Below are 12 crystals of space group I4/mmm with their mean nearest-neighbour distance and Fermi velocity, each calculated with PBE using GPAW.

| crystal | mean nearest-neighbour distance (Å) | mean Fermi velocity (×10⁵ m/s) |
|---|---|---|
| Ga | 2.98 | 15.8 |
| Al2Ga | 2.86 | 13.2 |
| Zn3Ge | 2.84 | 12.6 |
| Al2In | 2.91 | 12.2 |
| AlTl2 | 3.19 | 9.3 |
| Nb2Mo | 2.78 | 5.4 |
| SrSi2 | 2.51 | 5.1 |
| WGe2 | 2.70 | 4.6 |
| TaNi2 | 2.60 | 4.1 |
| TaAl2Cu | 2.70 | 2.8 |
| Ni2Mo | 2.52 | 1.8 |
| CsO2 | 1.90 | 0.8 |

The mean nearest-neighbour distance is largest for AlTl2 (3.19 Å) and smallest for CsO2 (1.90 Å). Where the Fermi velocity is higher, the mean nearest-neighbour distance is mostly larger as well. Compare Al2Ga and AlTl2: the Fermi velocity is 13.2 ×10⁵ m/s against 9.3 ×10⁵ m/s, the mean nearest-neighbour distance 2.86 Å against 3.19 Å, so Al2Ga combines a higher Fermi velocity with a mean nearest-neighbour distance that is smaller. SrSi2 and TaAl2Cu also deviate. The Fermi velocity of SrSi2 is higher (5.1 ×10⁵ m/s against 2.8 ×10⁵ m/s), but its mean nearest-neighbour distance, 2.51 Å, is smaller than the 2.70 Å of TaAl2Cu.